**Computed band gaps for a set of crystals that contain yttrium**

Here the calculated band gaps are shown for 6 crystals that contain yttrium. The values come from G0W0@PBEsol calculations carried out in VASP 6.6.1. The crystal structures used here were relaxed beforehand with LDA. No calculation is involved in the mean atomic mass, which is obtained from the formula.

| crystal | band gap (eV) | mean atomic mass (u) |
|---|---|---|
| YAlIn2N4 (P2/m) | 1.07 | 50.2 |
| NaYAsBr (R3m) | 2.85 | 66.7 |
| Y3InN4 (Cmmm) | 1.46 | 54.7 |
| NaYF4 (R-3m) | 10.58 | 31.3 |
| YAlGa2N4 (P2/m) | 1.90 | 38.9 |
| YTaO4 (P-4m2) | 3.87 | 55.6 |

At 10.58 eV, the band gap of NaYF4 is the largest in this set, while YAlIn2N4 has the smallest band gap, 1.07 eV. The values in the table do not show any clear tendency linking the band gap with the mean atomic mass. Among the crystals, 3 contain nitrogen. Their mean band gap is 1.48 eV, compared with 5.77 eV for the remaining ones.